# Calculated values: formation energy and Poisson's ratio of crystals that contain zinc

Calculations with SevenNet-0, performed in SevenNet, provide the formation energy and Poisson's ratio of the 13 crystals that contain zinc shown below.

\begin{tabular}{lrrr}
\hline
crystal & structure & formation energy (eV/atom) & Poisson's ratio \\
\hline
ZnCo3C & Pm-3m & -0.06 & 0.33 \\
Zn2CdCo6Si3 & Cmmm & -0.29 & 0.37 \\
MgZnSi2O6 & I222 & -2.55 & 0.38 \\
Mg2ZnCd3S6 & P2/m & -0.78 & 0.28 \\
ZnCrAlFe & P4mm & -0.07 & 0.35 \\
Mg3ZnSe4 & Pm-3m & -1.01 & 0.29 \\
HfZn3Ga3 & R-3m & -0.16 & 0.33 \\
MgZnCd2S4 & R3m & -0.86 & 0.34 \\
Zn4SiSnO8 & I-4 & -1.72 & 0.37 \\
MgZnSe2 & P3m1 & -0.97 & 0.33 \\
MgZn3CdO5 & Cm & -1.61 & 0.37 \\
SrZnSi2O6 & C2/c & -2.64 & 0.28 \\
LaZnGa & P-6m2 & -0.56 & 0.41 \\
\hline
\end{tabular}

Within this set, the Poisson's ratio does not follow the formation energy in any recognizable way.